### Outward shift of the neighbours and maximum shift of a host atom for a set of point defects in crystals that contain hafnium

Using MACE-MPA-0+D3(BJ) in MACE, we obtained the outward shift of the neighbours and maximum shift of a host atom of 16 point defects in crystals that contain hafnium. The table shows them.

| crystal | crystal structure | defect | mean outward shift of neighbours (Å) | max. shift of a host atom (Å) |
|---|---|---|---|---|
| ZrHfSi2O8 | I-4m2 | Si vacancy (site 1 of 2), cell of 35 atoms | 0.024 | 0.065 |
| ZrHfO4 | P-4m2 | O vacancy (next to 2 Zr), cell of 23 atoms | 0.022 | 0.110 |
| ZrHfS4 | P-3m1 | S vacancy (next to 3 Zr), cell of 23 atoms | 0.102 | 0.113 |
| Mg4HfN4 | P-43m | Hf-on-Mg antisite (site 1 of 2), cell of 36 atoms | -0.035 | 0.124 |
| HfTiO4 | P2_1 | Ti-on-Hf antisite, cell of 24 atoms | -0.057 | 0.127 |
| ZrHf2Se6 | P-3m1 | Se vacancy (site 3 of 3), cell of 35 atoms | 0.141 | 0.143 |
| Ba2ZrHfO6 | P4/mmm | Ba vacancy, cell of 29 atoms | 0.107 | 0.152 |
| ZrHf3Te2Se6 | Pm | Se vacancy (site 5 of 6), cell of 23 atoms | 0.158 | 0.225 |
| HfSe2 | CdI2 type | Se vacancy, −0.5% biaxial strain in the (0001) plane, cell of 26 atoms | 0.260 | 0.260 |
| HfO2 | P4_2/nmc | Hf vacancy, cell of 47 atoms | 0.217 | 0.277 |
| ZrHf2TiO8 | Pm | O vacancy (next to 1 Hf, 3 O and 2 Ti), cell of 23 atoms | -0.035 | 0.311 |
| HfNCl | Pmmn | Cl-on-N antisite, cell of 24 atoms | 0.153 | 0.403 |
| ZrHfTi2Se8 | Pm | Se vacancy (site 4 of 8), cell of 23 atoms | 0.232 | 0.462 |
| HfSiSn2O8 | Cmm2 | O vacancy (site 4 of 4), cell of 23 atoms | 0.304 | 0.561 |
| ZrHfTi2O8 | P2 | Ti vacancy (site 2 of 2), cell of 23 atoms | 0.309 | 0.589 |
| BaSrHfTiO6 | F-43m | Sr-on-Hf antisite, cell of 40 atoms | 0.188 | 0.634 |

- The outward shift of the neighbours ranges from -0.057 Å for the Ti-on-Hf antisite in HfTiO4 to 0.309 Å for the Ti vacancy in ZrHfTi2O8.
- The maximum shift of a host atom largely follows the outward shift of the neighbours. Crystals with a larger outward shift of the neighbours mostly show a larger maximum shift of a host atom.
- The Se vacancy in ZrHf2Se6 and the O vacancy in ZrHf2TiO8 go against this trend. The outward shift of the neighbours of the Se vacancy in ZrHf2Se6 is larger (0.141 Å against -0.035 Å). Yet its maximum shift of a host atom is smaller: 0.143 Å against 0.311 Å.